Record of longitudinal speed of sound, formation energy and transverse speed of sound for crystals of space group C2

Below: longitudinal speed of sound, formation energy and transverse speed of sound for 8 crystals of space group C2, as calculated with MACE-MPA-0 in MACE. The column for mean atomic mass came from the chemical formula alone, not from any calculation.

| crystal | longitudinal speed of sound (km/s) | formation energy (eV/atom) | mean atomic mass (u) | transverse speed of sound (km/s) |
|---|---|---|---|---|
| LaYTaNbO8 | 5.6 | -3.34 | 52.47 | 3.0 |
| LuScGe2O7 | 6.2 | -2.77 | 43.38 | 3.1 |
| NaGaSiGeO6 | 6.4 | -2.26 | 28.94 | 3.6 |
| SrCaAg4O4 | 2.8 | -1.27 | 62.32 | 1.2 |
| HfTi5C2N2 | 7.3 | -1.12 | 46.99 | 4.0 |
| Na3Al2AgB2S8 | 5.4 | -0.83 | 31.81 | 2.8 |
| Al5BO | 6.7 | -0.43 | 23.10 | 3.5 |
| ZnAu2SiSe2S2 | 3.1 | -0.30 | 88.68 | 1.4 |

A higher longitudinal speed of sound tended to go with a higher transverse speed of sound in this table. Al5BO and NaGaSiGeO6 were one exception. Although Al5BO had the higher longitudinal speed of sound (6.7 km/s, against 6.4 km/s for NaGaSiGeO6), its transverse speed of sound of 3.5 km/s was lower than the 3.6 km/s of NaGaSiGeO6. Of the crystals in the table, HfTi5C2N2 had the highest transverse speed of sound (4.0 km/s) and SrCaAg4O4 the lowest transverse speed of sound (1.2 km/s).